Crystals of four elements: minimum direct gap and effective hole mass

Below you'll find minimum direct gap and effective hole mass of 8 crystals of four elements, as calculated with AM05 in VASP 6.6.1. For the structures themselves, a prior relaxation with r2SCAN was used. Keep in mind that the mean atomic mass is simply worked out from the formula.

```
crystal     structure  mean atomic mass (u)  minimum direct gap (eV)  hole mass (mₑ)
SrZrAl2O6       I-42m                  32.9                    2.808           0.987
TaNbV2O10          Pm                  38.3                    1.881           2.425
YScIn2N4         R-3m                  52.4                    1.867           0.411
CsLuBr2Cl2        R3m                  89.8                    4.372           1.787
Ba2ZrSnO6      P4/mmm                  58.1                    2.579           1.291
KLiNb2O6          R3m                  32.8                    2.567           1.635
SrHfAl2O6       I-42m                  41.6                    3.235           0.983
AlCdNO         Pmc2_1                  42.3                    1.565           1.042
```

No clear trend links mean atomic mass to minimum direct gap in this set. The largest minimum direct gap in the table belongs to CsLuBr2Cl2 at 4.372 eV, and the smallest to AlCdNO at 1.565 eV. Between SrHfAl2O6 and AlCdNO there is little difference in mean atomic mass (41.6 u vs. 42.3 u), but a clear one in minimum direct gap (3.235 eV vs. 1.565 eV).